### Calculated volume per atom and elastic constant C11 of crystals of three elements

The table below lists 17 crystals of three elements with their volume per atom and elastic constant C11, all calculated with MACE-MPA-0 in MACE 0.3.16.

```
crystal,volume per atom (Å³),C11 (GPa)
AlIn5Pt3 (P3m1),21.89,120.2
Cu3Pd3Sb2 (I-4m2),15.67,147.5
FePtSe2 (P-3m1),17.46,76.5
CoPtMo2 (P3m1),14.44,235.0
Ni2SiGe (Pmm2),12.37,169.8
ZrHf4N5 (I4/m),11.77,480.8
Hf3CN2 (I4/mmm),11.82,520.4
CsSbO3 (cubic perovskite),14.70,174.2
ZrSiO (P4/nmm),13.35,333.5
Fe2NiPt (P4mm),12.91,333.2
ZnCu2O3 (P-3m1),9.82,188.2
In5SbAs4 (R3m),31.00,79.0
Fe5Rh4Ir (P4/m),13.72,288.5
CdZnS2 (R3m),23.13,90.0
MnSnS3 (R3),21.97,99.0
MgCu3O4 (P4/mmm),9.54,228.1
Cd5Se4O (I4/mmm),21.98,97.1
```

The volume per atom is largest for In5SbAs4 (31.00 Å³) and smallest for MgCu3O4 (9.54 Å³). The volume per atom and the elastic constant C11 mostly move in opposite directions here. A crystal with a larger volume per atom usually has a lower elastic constant C11. One exception is ZrSiO compared with ZnCu2O3: ZrSiO has the larger volume per atom of the two (13.35 Å³ against 9.82 Å³), yet its elastic constant C11 is higher (333.5 GPa against 188.2 GPa). The mean volume per atom is 11.68 Å³ for the group of 3 crystals that contain copper, against 17.32 Å³ outside that group.